# Density and volume per atom of crystals that contain phosphorus

CP2K 2026.2 calculations with LDA gave the density and volume per atom of the 19 crystals that contain phosphorus tabulated below. The mean atomic mass is not calculated but follows from the formula. Volumes from LDA are usually slightly smaller than measured ones, which makes the densities slightly too high.

| crystal | structure | mean atomic mass (u) | density (g/cm³) | volume per atom (Å³) |
|---|---|---|---|---|
| In4Sb3P | P-43m | 106.9 | 5.7 | 31.355 |
| In2PBr | Ima2 | 85.1 | 5.5 | 25.840 |
| Ga2Sb2As3P | R3m | 79.8 | 5.1 | 25.773 |
| Ga2InAs2P | Imm2 | 72.5 | 5.2 | 23.017 |
| ScIn2AsP2 | P-6m2 | 68.6 | 4.3 | 26.476 |
| Ga5SbAs2P2 | Imm2 | 68.2 | 5.1 | 22.203 |
| KSnP | P6_3mc | 62.9 | 3.8 | 27.576 |
| SnP2 | P2_1/m | 60.2 | 4.7 | 21.327 |
| AlIn5P2N4 | Cm | 59.9 | 5.9 | 16.991 |
| InBAsP | Ima2 | 57.9 | 5.2 | 18.379 |
| Al2In4AsPN4 | Cm | 56.3 | 5.6 | 16.746 |
| AlGa2InP4 | Pm | 50.6 | 4.0 | 21.025 |
| YP2 | P6/mmm | 50.3 | 4.7 | 17.659 |
| Al4As3P | Cm | 45.5 | 3.5 | 21.715 |
| Al3GaAs2P2 | Fmm2 | 45.3 | 3.6 | 21.082 |
| ZrP5 | Cmcm | 41.0 | 4.2 | 16.110 |
| Al3GaP4 | Cc | 34.3 | 2.9 | 19.935 |
| AlB5P6 | Amm2 | 22.2 | 2.2 | 16.469 |
| GaB5P2N4 | P3m1 | 20.1 | 3.2 | 10.448 |

The density is highest for AlIn5P2N4 and lowest for AlB5P6, at 5.9 g/cm³ and 2.2 g/cm³. Where the mean atomic mass is higher, the density is mostly higher as well.

Ga2Sb2As3P is an exception: its mean atomic mass is higher than that of AlIn5P2N4 (79.8 u against 59.9 u), yet its density is lower (5.1 g/cm³ against 5.9 g/cm³). Although its atoms are heavier, Ga2Sb2As3P is the less dense of the two because they take up more room: 25.773 Å³ per atom against 16.991 Å³ for AlIn5P2N4. Averaged over the 8 crystals that contain indium, the density is 5.2 g/cm³. Over the others it is 3.9 g/cm³.